**Results for crystals of space group Fm-3m that contain oxygen: density, lattice parameter a and minimum direct gap**

We calculate the density, lattice parameter a and minimum direct gap of 8 crystals of space group Fm-3m that contain oxygen with r2SCAN, using VASP 6.6.1, and collect the values in the table below. The calculations do not produce the mean atomic mass. It comes directly from the chemical formula.

```
crystal,mean atomic mass (u),density (g/cm³),a (Å),minimum direct gap (eV)
KLaHf2O6,63.1,7.623,8.192,3.32
Sr2SnPbO6,59.7,6.938,8.300,0.46
Ba2NbInO6,57.8,6.692,8.311,4.08
Ba2TiSnO6,53.7,6.644,8.128,3.40
Sr2TiSnO6,43.8,5.718,7.982,3.58
Mg2ZrHfO6,41.4,5.137,8.122,1.46
Ca2TiSnO6,34.3,4.644,7.884,3.66
K2NbVO6,31.8,4.475,7.787,0.84
```

The table shows a tendency for the lattice parameter a to increase along with the mean atomic mass. KLaHf2O6 departs from this tendency: its mean atomic mass is higher than that of Ba2NbInO6 (63.1 u against 57.8 u), yet its lattice parameter a is smaller (8.192 Å against 8.311 Å). Ba2NbInO6 has the largest lattice parameter a in the table, at 8.311 Å, and K2NbVO6 the smallest, at 7.787 Å.